### Crystals with the zinc-blende structure: minimum direct gaps

For 17 crystals with the zinc-blende structure we calculated the minimum direct gaps with PBE0@PBE, using GPAW 26.7.0. The results are collected in the table below. The geometries were taken from earlier relaxations performed with PBEsol. The mean atomic mass is not a calculated quantity but follows directly from the chemical formula.

\begin{tabular}{lrr}
\hline
crystal & mean atomic mass (u) & minimum direct gap (eV) \\
\hline
AlSb & 74.4 & 2.9 \\
BSb & 66.3 & 4.2 \\
SnC & 65.4 & 2.1 \\
AlAs & 51.0 & 3.4 \\
BeS & 20.5 & 7.5 \\
SiSn & 73.4 & 1.9 \\
LiBr & 43.4 & 6.9 \\
GaP & 50.3 & 3.5 \\
SiC & 20.0 & 6.4 \\
GaN & 41.9 & 3.7 \\
BeTe & 68.3 & 5.1 \\
AlN & 20.5 & 6.1 \\
BP & 20.9 & 5.0 \\
ZnS & 48.7 & 4.1 \\
BAs & 42.9 & 4.7 \\
GeC & 42.3 & 5.2 \\
MgS & 28.2 & 5.2 \\
\hline
\end{tabular}

The largest minimum direct gap in the table is that of BeS (7.5 eV), and the smallest is that of SiSn (1.9 eV). Broadly speaking, the minimum direct gap and the mean atomic mass move in opposite directions: where the former is larger, the latter is usually lower. This tendency is not without exceptions. LiBr has a larger minimum direct gap than BP (6.9 eV against 5.0 eV), yet its mean atomic mass is higher (43.4 u against 20.9 u). Another departure from the tendency concerns BeTe and GaN, with minimum direct gap values of 5.1 eV and 3.7 eV and mean atomic mass values of 68.3 u and 41.9 u, respectively, so that the larger minimum direct gap is here accompanied by the higher mean atomic mass. A similar minimum direct gap does not imply a similar mean atomic mass: BeTe and MgS, at 5.1 eV and 5.2 eV, have mean atomic masses of 68.3 u and 28.2 u respectively. In the series SiC 6.4 eV, GeC 5.2 eV, SnC 2.1 eV, in which a single element is replaced by the next one down its group, the minimum direct gap decreases at each step.